**Crystals that contain oxygen: band gap, volume per atom and formation energy**

The table below lists the band gap, volume per atom and formation energy of 7 crystals that contain oxygen, all calculated with r2SCAN in GPAW 26.7.0.

\begin{tabular}{lrrrr}
\hline
crystal & structure & band gap (eV) & volume per atom (Å³) & formation energy (eV/atom) \\
\hline
RbClO3 & R3m & 5.6 & 17.3 & -0.77 \\
ZrRuPb2O6 & P4/mmm & 0.0 & 13.4 & -1.87 \\
BaCaRu2O6 & I-42m & 0.0 & 12.3 & -1.97 \\
HfGe2SnO8 & P2 & 3.1 & 10.6 & -2.24 \\
SiGeO4 & Pnc2 & 4.1 & 8.4 & -2.25 \\
Sc3TaO7 & C222\_1 & 4.0 & 11.7 & -3.56 \\
ZrO2 & P4\_2/nmc & 4.6 & 11.3 & -3.74 \\
\hline
\end{tabular}

Crystals with a higher formation energy mostly have a larger volume per atom as well. Not every pair follows this. Although HfGe2SnO8 has a higher formation energy than Sc3TaO7 (-2.24 eV/atom against -3.56 eV/atom), its volume per atom is smaller (10.6 Å³ against 11.7 Å³).

The trend also fails for SiGeO4 and ZrO2: SiGeO4 has the higher formation energy of the two (-2.25 eV/atom against -3.74 eV/atom), but its volume per atom is smaller, 8.4 Å³ compared with 11.3 Å³ for ZrO2. The highest formation energy in the table is that of RbClO3, at -0.77 eV/atom. At the other end stands ZrO2, with -3.74 eV/atom. Calculations of this kind do not tell us whether all of these crystals can be made. Some of them exist only on paper.